The table below lists the net spin moment per atom and formation energy of 7 crystals of four elements, all calculated with PBE in VASP.

| crystal | structure | net moment per atom (μB) | formation energy (eV/atom) |
|---|---|---|---|
| ZnCdNi2O4 | Cm | 0.5 | -0.79 |
| VFeNiB | I-4 | 0.4 | -0.28 |
| ScZrMn12P7 | Pm | 0.2 | -0.73 |
| NaYVO4 | I4mm | 0.1 | -2.63 |
| V8NiCuAg2 | P4/mmm | 0.0 | 0.10 |
| Ga2Cd3Fe2Ni3 | Cmcm | 0.0 | -0.02 |
| Lu2FeB2C2 | Ibam | 0.0 | -0.08 |

In most cases, a crystal with a larger net spin moment per atom showed a lower formation energy. VFeNiB and NaYVO4 were one exception. Although VFeNiB had the larger net spin moment per atom (0.4 μB, against 0.1 μB for NaYVO4), its formation energy of -0.28 eV/atom was higher than the -2.63 eV/atom of NaYVO4. The formation energy ranged from -2.63 eV/atom for NaYVO4 up to 0.10 eV/atom for V8NiCuAg2.